## Computed mean nearest-neighbour distance and Debye temperature of crystals that contain oxygen

The table lists 8 crystals that contain oxygen. For each one it gives the mean nearest-neighbour distance and Debye temperature. All values were calculated with SevenNet-l3i5 in SevenNet.

\begin{tabular}{lrr}
\hline
crystal & mean nearest-neighbour distance (Å) & elastic Debye temperature (K) \\
\hline
BaSrLa2Cu2B2O10 (P4) & 1.857 & 356.1 \\
Ba2SrNb3O9 (P4/mmm) & 2.229 & 478.6 \\
ZrSiN2O (Cc) & 1.743 & 479.9 \\
BaSrTiNbO6 (F-43m) & 2.187 & 523.0 \\
Zr4GeO10 (R-3m) & 2.159 & 538.0 \\
TeSeO6 (R-3) & 1.853 & 614.0 \\
VAl3O6 (R-3) & 1.889 & 798.2 \\
VAl6GaO12 (R3) & 1.886 & 808.7 \\
\hline
\end{tabular}

At the top for mean nearest-neighbour distance stands Ba2SrNb3O9, with 2.229 Å. At the bottom stands ZrSiN2O, with 1.743 Å. There is no obvious pattern between the mean nearest-neighbour distance and the Debye temperature in these data. Similar mean nearest-neighbour distance does not mean similar Debye temperature. BaSrLa2Cu2B2O10 and TeSeO6 show this, with a mean nearest-neighbour distance of 1.857 Å and 1.853 Å but a Debye temperature of 356.1 K and 614.0 K.

Not every crystal here may be possible to make. Calculations of this kind cannot settle that, and some of these crystals exist only on paper.